### Calculated transverse speed of sound and elastic constant C12 of crystals of two elements

Here we give the transverse speed of sound and elastic constant C12 of 11 crystals of two elements. The values come from PET-MAD-S 1.6 calculations in UPET.

| crystal | transverse speed of sound (km/s) | C12 (GPa) |
|---|---|---|
| NbSi2 (P6_222) | 5.07 | 45.63 |
| AlF3 (ReO3 type) | 5.07 | 36.88 |
| V2C (CdI2 type) | 4.47 | 87.54 |
| MoB2 (P6/mmm) | 4.38 | 88.84 |
| WO3 (ReO3 type) | 4.10 | 43.14 |
| NbGe2 (I4/mmm) | 4.04 | 82.39 |
| LuN (rock salt) | 3.55 | 60.63 |
| YSi2 (P6/mmm) | 2.64 | 89.57 |
| Hf2Zn (I4/mmm) | 1.92 | 51.77 |
| Na2Ga3 (I4/mmm) | 1.80 | 17.53 |
| SiPb3 (R3m) | 1.34 | 30.35 |

Knowing the transverse speed of sound of a crystal here does not tell us much about its elastic constant C12.